Calculated electron affinity, ionisation energy and minimum direct gap of films that contain arsenic

The table below lists the electron affinity, ionisation energy and minimum direct gap of 10 films that contain arsenic. All values were calculated with HSE06@PBE in GPAW. A different method, LDA, had been used to relax the crystal structures before these calculations were made.

```
crystal,crystal structure,film,electron affinity (eV),ionisation energy (eV),minimum direct gap (eV)
AlGa2In2As5(010),Cm,6.1 Å,4.55,5.39,1.278
Al2Ga2In2As5P(11-20),–,"8 Å, P at the surface",3.81,5.55,2.044
Ga2AsP(11-20),R3m,3.9 Å,3.41,5.78,2.670
GaAl3As4(010),Cm,8.0 Å,3.54,5.82,2.359
Si15As2N18(0001),–,"7 Å, As at the surface",3.87,5.85,2.074
Al3As2P(100),I-4m2,7.9 Å,4.00,5.89,2.363
GaAlAs2(010),Cm,4.0 Å,3.43,6.06,2.627
Al2AsP(11-20),P3m1,7.8 Å,3.60,6.09,2.486
Al3AsP2(100),Imm2,7.8 Å,4.05,6.10,2.397
LiAsO3(11-20),R-3,9.6 Å,4.04,8.82,4.781
```

The largest minimum direct gap in the table is found for LiAsO3(11-20) (4.781 eV), and the smallest minimum direct gap for AlGa2In2As5(010) (1.278 eV). In general, the ionisation energy tends to be higher where the minimum direct gap is larger. This is a tendency, not a strict rule.

An exception to this tendency is formed by Ga2AsP(11-20) and Al3As2P(100). The minimum direct gap of Ga2AsP(11-20) is larger (2.670 eV against 2.363 eV), yet its ionisation energy (5.78 eV) is lower than that of Al3As2P(100) (5.89 eV). A second case of this kind is given by GaAlAs2(010) and Al3AsP2(100). The minimum direct gap is 2.627 eV for GaAlAs2(010) and 2.397 eV for Al3AsP2(100), so it is larger for GaAlAs2(010). The ionisation energy, however, is 6.06 eV for GaAlAs2(010) and 6.10 eV for Al3AsP2(100), which means that it is lower for GaAlAs2(010). If only the 7 crystals that contain aluminium are considered, a mean minimum direct gap of 2.222 eV is obtained, compared with 3.175 eV for the remaining crystals.